# Table of in-plane Young's modulus and effective hole mass for single layers

The table lists the in-plane Young's modulus and effective hole mass of 13 single layers, all calculated with PBE in VASP 6.6.1.

```
crystal    in-plane Young's modulus (N/m)  hole mass (mₑ)
SnO2                                116.3           3.663
MoSe2                               103.7           0.636
Sc2Te2Se                             69.8           0.191
BiPTe2Se                             69.2           0.332
ZrSe2                                61.5           0.179
GaInTe2                              44.7           2.459
GeTe                                 37.4           0.146
MgCl2                                36.4           1.015
MnCl2                                30.4           1.118
SnI2                                 14.6           1.026
PbI2                                 13.1           1.341
SbAsTe2Se                             6.7           0.343
AuCl                                  5.1           0.524
```

Knowing the effective hole mass of a crystal here says little about its in-plane Young's modulus. The highest in-plane Young's modulus belongs to SnO2 (116.3 N/m), the lowest in-plane Young's modulus to AuCl (5.1 N/m).